**Computed values of maximum atomic spin moments for crystals that contain platinum**

The table below lists the maximum atomic spin moments of 12 crystals that contain platinum, as I calculated them with PBE in CP2K. The structures used here were relaxed beforehand with LDA. The mean atomic mass is listed for reference and follows from the formula alone.

```
crystal,structure,max. spin moment of an atom (μB),mean atomic mass (u)
MnPt3,Cu3Au type,4.029,160.04
FePd3Pt4,P-4m2,0.000,144.43
Fe2Pd9Pt,P4/mmm,0.000,105.38
Ni2Pt,I4/mmm,0.682,104.16
Fe5Ni2Pt3,P2/m,2.820,98.19
Fe3Ni3Pt2,P4mm,2.938,91.72
MnFeNiPt,P4mm,3.486,91.14
Fe2Co2Pt,I4mm,2.846,84.93
Fe3CoNiPt,P3m1,2.690,80.04
Fe3Co4Pt,I4/mmm,2.790,74.79
Fe3Ni4Pt,I4/mmm,2.963,74.67
Fe7Pt,Im-3m,2.647,73.25
```

Sorting the crystals by maximum atomic spin moment does not bring their mean atomic mass into any recognisable order.